### Mean nearest-neighbour distance, density and band gap in a set of crystals of three elements

This table presents the mean nearest-neighbour distance, density and band gap of 9 crystals of three elements. The values were computed with PBE using VASP.

```json
[
  {"crystal": "Pd2BiAs", "structure": "P-6m2", "mean nearest-neighbour distance (Å)": 2.7163, "density (g/cm³)": 9.99, "band gap (eV)": 0.00},
  {"crystal": "CaSn2Pb", "structure": "P4/mmm", "mean nearest-neighbour distance (Å)": 3.4245, "density (g/cm³)": 7.08, "band gap (eV)": 0.00},
  {"crystal": "MgZn2N2", "structure": "P-3m1", "mean nearest-neighbour distance (Å)": 2.1041, "density (g/cm³)": 5.40, "band gap (eV)": 0.17},
  {"crystal": "Zr3Hf2S10", "structure": "C2/m", "mean nearest-neighbour distance (Å)": 2.5671, "density (g/cm³)": 5.29, "band gap (eV)": 0.34},
  {"crystal": "GaBAs2", "structure": "P3m1", "mean nearest-neighbour distance (Å)": 2.2223, "density (g/cm³)": 5.14, "band gap (eV)": 0.00},
  {"crystal": "ScInN2", "structure": "I-42d", "mean nearest-neighbour distance (Å)": 2.1319, "density (g/cm³)": 5.08, "band gap (eV)": 1.80},
  {"crystal": "Sr2BiH", "structure": "P4/mmm", "mean nearest-neighbour distance (Å)": 2.8707, "density (g/cm³)": 5.01, "band gap (eV)": 0.00},
  {"crystal": "CaZn2As2", "structure": "P-3m1", "mean nearest-neighbour distance (Å)": 2.6398, "density (g/cm³)": 4.97, "band gap (eV)": 0.37},
  {"crystal": "Zn3SO2", "structure": "Cmc2_1", "mean nearest-neighbour distance (Å)": 2.0712, "density (g/cm³)": 4.94, "band gap (eV)": 1.23}
]
```

A larger mean nearest-neighbour distance is usually accompanied by a smaller band gap in this table. Not every pair follows the trend. CaZn2As2, whose mean nearest-neighbour distance is larger than that of MgZn2N2 (2.6398 Å versus 2.1041 Å), has a band gap of 0.37 eV, which is larger than the 0.17 eV found for MgZn2N2. Although the mean nearest-neighbour distance of MgZn2N2 (2.1041 Å) is close to that of ScInN2 (2.1319 Å), the two differ markedly in band gap, with 0.17 eV and 1.80 eV. Calculations with PBE tend to give band gaps below the measured values.